The calculated gap between filled and empty levels and maximum shift of a host atom of a set of oxygen interstitials in crystals that contain tellurium

The table brings together 12 oxygen interstitials in crystals that contain tellurium and their gap between filled and empty levels and maximum shift of a host atom, every figure the result of a calculation with PBE+D3(BJ), run in VASP.

| crystal | crystal structure | defect | gap between filled and empty levels (eV) | max. shift of a host atom (Å) |
|---|---|---|---|---|
| InTe | P6_3/mmc | O interstitial, cell of 33 atoms | 0.509 | 0.80 |
| GaIn3TeSe3 | P3m1 | O interstitial, cell of 33 atoms | 0.482 | 0.61 |
| GaIn3Te4 | P3m1 | O interstitial, cell of 33 atoms | 0.337 | 0.39 |
| Bi2Sb2Te3Se3 | R3m | O interstitial, cell of 31 atoms | 0.293 | 0.52 |
| Bi3SbTe5S | Cm | O interstitial, cell of 31 atoms | 0.262 | 0.54 |
| BiSb3Te6 | R3m | O interstitial, cell of 31 atoms | 0.179 | 0.53 |
| Mo2TeS3 | P3m1 | O interstitial, cell of 25 atoms | 0.167 | 0.45 |
| Sb2Te2Se | Cm | O interstitial, cell of 31 atoms | 0.161 | 0.54 |
| Sb2TeSe | P3m1 | O interstitial, cell of 37 atoms | 0.114 | 0.51 |
| Te | P3_221 | O interstitial, +1% biaxial strain in the (0001) plane, cell of 28 atoms | 0.100 | 0.43 |
| BiTe | P-3m1 | O interstitial, cell of 37 atoms | 0.086 | 0.57 |
| Hf2TeSe3 | P2_1/m | O interstitial, cell of 25 atoms | 0.000 | 0.84 |

- The gap between filled and empty levels and the maximum shift of a host atom show no clear relation to each other here.
- Among the 3 crystals that contain indium, the mean gap between filled and empty levels comes to 0.443 eV, whereas the other crystals average 0.151 eV.
- The O interstitial in InTe has the largest gap between filled and empty levels in the table, 0.509 eV, and the O interstitial in Hf2TeSe3 the smallest gap between filled and empty levels, 0.000 eV.